I ran 9 crystals of three elements through UPET at the PET-OMat-S level. The table gives their mean nearest-neighbour distance, longitudinal speed of sound and elastic constant C12.

| crystal | mean nearest-neighbour distance (Å) | longitudinal speed of sound (km/s) | C12 (GPa) |
|---|---|---|---|
| SrRhGe3 (I4mm) | 2.635 | 4.17 | 65 |
| LuPtBi (half-Heusler) | 2.886 | 3.43 | 70 |
| CoCu2Ag (P3m1) | 2.564 | 4.57 | 120 |
| In4CoCu7 (P-3m1) | 2.649 | 3.79 | 90 |
| GePb4Te5 (R-3m) | 3.209 | 2.92 | 19 |
| TaRuN (P4/nmm) | 2.149 | 6.10 | 245 |
| Ti3TlN (Pm-3m) | 2.282 | 4.82 | 112 |
| NiAg2Ru (P4/mmm) | 2.687 | 4.22 | 85 |
| Sc4AlN5 (I4/m) | 2.173 | 9.73 | 112 |

There is a rough inverse trend. A higher elastic constant C12 mostly comes with a smaller mean nearest-neighbour distance. It doesn't hold for every pair. NiAg2Ru has an elastic constant C12 of 85 GPa and SrRhGe3 one of 65 GPa. Still, the mean nearest-neighbour distance of NiAg2Ru (2.687 Å) is larger than that of SrRhGe3 (2.635 Å).

Group the crystals by whether they contain nitrogen. The 3 that do have a mean elastic constant C12 of 156 GPa. The others come to 75 GPa. The elastic constant C12 ranges from 19 GPa for GePb4Te5 to 245 GPa for TaRuN.